## Calculated Fermi velocity, volume per atom and density of states near the Fermi level for crystals of space group R-3m

The table lists the Fermi velocity, volume per atom and density of states near the Fermi level of 8 crystals of space group R-3m, calculated with optB88-vdW in SIESTA. The mean atomic mass column reflects the formula of each crystal, not a computed value.

| crystal | mean Fermi velocity (×10⁵ m/s) | volume per atom (Å³) | mean atomic mass (u) | DOS within 0.2 eV of the Fermi level (states/eV per atom) |
|---|---|---|---|---|
| CoRu | 3.92 | 12.4 | 80.00 | 1.477 |
| CoNi | 3.30 | 10.8 | 58.81 | 1.137 |
| IrRu | 6.85 | 14.2 | 146.64 | 0.970 |
| NiCu | 3.42 | 11.3 | 61.12 | 0.883 |
| NbMoN2 | 4.94 | 10.6 | 54.22 | 0.720 |
| Ba2N | 2.94 | 33.2 | 96.22 | 0.599 |
| CrMoN2 | 3.92 | 9.7 | 43.99 | 0.554 |
| TaS2 | 4.93 | 20.0 | 81.69 | 0.531 |

Crystals with a higher mean atomic mass mostly have a larger volume per atom as well. Compare IrRu and Ba2N. The mean atomic mass of IrRu is higher, 146.64 u against 96.22 u, yet its volume per atom of 14.2 Å³ is smaller than the 33.2 Å³ of Ba2N. Ba2N has the largest volume per atom in the table, at 33.2 Å³, and CrMoN2 the smallest, at 9.7 Å³.